## Calculated maximum gap near the Fermi level and maximum shift of a host atom of point defects in crystals that contain boron

The table lists the maximum gap near the Fermi level and maximum shift of a host atom of 17 point defects in crystals that contain boron, as calculated with PBE in GPAW 26.7.0.

```
crystal     crystal structure                                                                     defect  max. gap near the Fermi level (eV)  max. shift of a host atom (Å)
B6P                      R-3m                          B vacancy (next to 5 B and 1 P), cell of 27 atoms                                0.68                           0.11
AlB5N6                   P31m                                  B vacancy (site 2 of 2), cell of 35 atoms                                4.14                           0.18
GaB2As3                  Imm2                                        As-on-Ga antisite, cell of 30 atoms                                0.22                           0.18
AlBP2                      Pm                           P-on-Al antisite (site 3 of 3), cell of 24 atoms                                0.20                           0.20
BP                zinc blende                                          P-on-B antisite, cell of 54 atoms                                0.87                           0.22
AlB2N3                     Cm                                  N vacancy (next to 1 B), cell of 29 atoms                                0.69                           0.23
BAs                  wurtzite                                         B-on-As antisite, cell of 36 atoms                                0.97                           0.26
B2PN                     P3m1                                          P-on-N antisite, cell of 36 atoms                                0.42                           0.26
AlBPN                    P3m1  B-on-P antisite, −1% biaxial strain in the (0001) plane, cell of 36 atoms                                0.73                           0.26
B4SbP3                  P-43m                                          P-on-B antisite, cell of 32 atoms                                0.24                           0.31
B2SeC                     R3m                                               Se vacancy, cell of 27 atoms                                1.48                           0.33
AlB4P5                     Cm                                  P vacancy (site 4 of 5), cell of 29 atoms                                0.27                           0.40
BaZnBO3F                  P-6                                                O vacancy, cell of 27 atoms                                2.91                           0.42
Al3GaB2As6                 Cm                                  B vacancy (site 2 of 2), cell of 35 atoms                                0.58                           0.47
YScB2O6                   R-3                                                B vacancy, cell of 39 atoms                                3.70                           0.53
Ga3BAs4                 P-43m                                           B interstitial, cell of 33 atoms                                0.59                           0.77
BPO4                      I-4                                           B interstitial, cell of 31 atoms                                2.61                           1.51
```

The maximum shift of a host atom ranges from 0.11 Å for the B vacancy in B6P to 1.51 Å for the B interstitial in BPO4. Within this table, the maximum shift of a host atom and the maximum gap near the Fermi level appear to be unrelated. For the 3 crystals that contain oxygen, the maximum shift of a host atom averages 0.82 Å. The other crystals average 0.30 Å.